Crystals of three elements: effective electron mass and band gap

The table lists the effective electron mass and band gap of 12 crystals of three elements. All values were calculated with rSCAN in VASP. All structures had already been relaxed with PBE+D3(BJ). This is a different method from the one used for the values.

```
crystal    structure  electron mass (mₑ)  band gap (eV)
GaInSe2       P6_3mc               0.113            0.8
In4Se3S         P3m1               0.114            0.8
In2SeS         P-3m1               0.134            1.0
BaSiN2           R3m               0.257            1.1
B4PN3           Imm2               0.362            0.7
SiPbN2           R3m               0.385            1.3
PtSnS4          C2/m               0.403            0.7
B2PN            Cmm2               0.408            0.8
SiGeN2           R3m               0.480            2.0
Al4Se3S         P3m1               0.707            1.5
Sb3As5O12         P1               1.012            3.6
Sb3AsO6         P2_1               1.068            3.3
```

Crystals with a larger band gap mostly have a larger effective electron mass as well. In2SeS and PtSnS4 form an exception. In2SeS has the larger band gap of the two, with 1.0 eV against 0.7 eV. Its effective electron mass, however, is smaller, with 0.134 mₑ against 0.403 mₑ. The 3 crystals that contain indium have a mean effective electron mass of 0.120 mₑ. The remaining crystals have a mean of 0.565 mₑ. Among these crystals, the effective electron mass is largest for Sb3AsO6 (1.068 mₑ). It is smallest for GaInSe2 (0.113 mₑ).